Formation energy, degree of spin polarisation near the Fermi level and volume per atom in a set of crystals that contain iron

This table reports calculated formation energy, degree of spin polarisation near the Fermi level and volume per atom for 13 crystals that contain iron. The calculations were made with PBE in VASP 6.6.1.

| crystal | structure | formation energy (eV/atom) | degree of spin polarisation (%) | volume per atom (Å³) |
|---|---|---|---|---|
| LiFeAsO4 | I-4 | −1.39 | 100 | 13.71 |
| Fe2Co3Ni3 | R-3m | 0.06 | 78 | 11.26 |
| Cd2FeAgTe4 | Cm | −0.16 | 33 | 32.94 |
| Fe3Ni2 | Immm | −0.01 | 55 | 11.43 |
| Li4FeCuO4 | P2/m | −1.44 | 99 | 9.65 |
| Nb2FeCoS2 | Pm | −0.41 | 10 | 14.97 |
| Fe2Ni3Pt3 | Cmmm | −0.18 | 56 | 13.15 |
| Fe3Ni4Hg | Pmmm | 0.09 | 57 | 12.48 |
| Fe2Pd3 | I4/mmm | −0.02 | 73 | 14.46 |
| FeCoB2 | Pmn2_1 | −0.37 | 66 | 7.87 |
| BaCaNbFeO6 | F-43m | −2.48 | 5 | 13.04 |
| FePtB2 | Amm2 | −0.10 | 13 | 9.48 |
| FeCoNi2B4 | Pmm2 | −0.31 | 3 | 7.98 |

No clear trend links the degrees of spin polarisation near the Fermi level in the table to the formation energies. Of the crystals in the table, LiFeAsO4 has the highest degree of spin polarisation near the Fermi level (100 %) and FeCoNi2B4 the lowest (3 %).